### Films that contain nitrogen, calculated work function and density of states near the Fermi level

For 10 films that contain nitrogen, the work function and density of states near the Fermi level were calculated at the PBE level in Quantum ESPRESSO. The results are tabulated below.

```json
[
  {"crystal": "MoN(101)", "crystal structure": "I4/mmm", "film": "5.5 Å", "work function (eV)": 4.5, "DOS within 0.2 eV of the Fermi level (states/eV per atom)": 0.802},
  {"crystal": "V3CN2(10-10)", "crystal structure": "P-3m1", "film": "10.1 Å", "work function (eV)": 4.2, "DOS within 0.2 eV of the Fermi level (states/eV per atom)": 0.755},
  {"crystal": "TiVWN3(010)", "crystal structure": "Amm2", "film": "4.3 Å", "work function (eV)": 4.1, "DOS within 0.2 eV of the Fermi level (states/eV per atom)": 0.693},
  {"crystal": "Nb3VN4(11-20)", "crystal structure": "P-6m2", "film": "7.3 Å", "work function (eV)": 4.1, "DOS within 0.2 eV of the Fermi level (states/eV per atom)": 0.621},
  {"crystal": "V2CN(110)", "crystal structure": "P4/mmm", "film": "6.2 Å", "work function (eV)": 4.0, "DOS within 0.2 eV of the Fermi level (states/eV per atom)": 0.895},
  {"crystal": "NbVN2(11-20)", "crystal structure": "P3m1", "film": "4.7 Å", "work function (eV)": 3.6, "DOS within 0.2 eV of the Fermi level (states/eV per atom)": 0.511},
  {"crystal": "Hf4CN(010)", "crystal structure": "Cmmm", "film": "15.2 Å", "work function (eV)": 3.5, "DOS within 0.2 eV of the Fermi level (states/eV per atom)": 0.629},
  {"crystal": "Hf3N2(11-20)", "crystal structure": "R-3m", "film": "8.0 Å", "work function (eV)": 3.3, "DOS within 0.2 eV of the Fermi level (states/eV per atom)": 0.616},
  {"crystal": "Ti4NbN5(001)", "crystal structure": "Immm", "film": "7.6 Å", "work function (eV)": 3.1, "DOS within 0.2 eV of the Fermi level (states/eV per atom)": 0.616},
  {"crystal": "TiN(110)", "crystal structure": "–", "film": "9 Å, Ti at the surface", "work function (eV)": 3.1, "DOS within 0.2 eV of the Fermi level (states/eV per atom)": 0.408}
]
```

A larger work function mostly went together with a higher density of states near the Fermi level. Against the tendency, V3CN2(10-10) shows a larger work function than V2CN(110) (4.2 eV vs. 4.0 eV), while its density of states near the Fermi level is lower (0.755 states/eV per atom vs. 0.895 states/eV per atom). V2CN(110) came out with the highest density of states near the Fermi level, 0.895 states/eV per atom. At the other end, TiN(110) gave 0.408 states/eV per atom. Of the entries, 3 contain carbon. Their mean density of states near the Fermi level was 0.760 states/eV per atom, against 0.610 states/eV per atom for the others.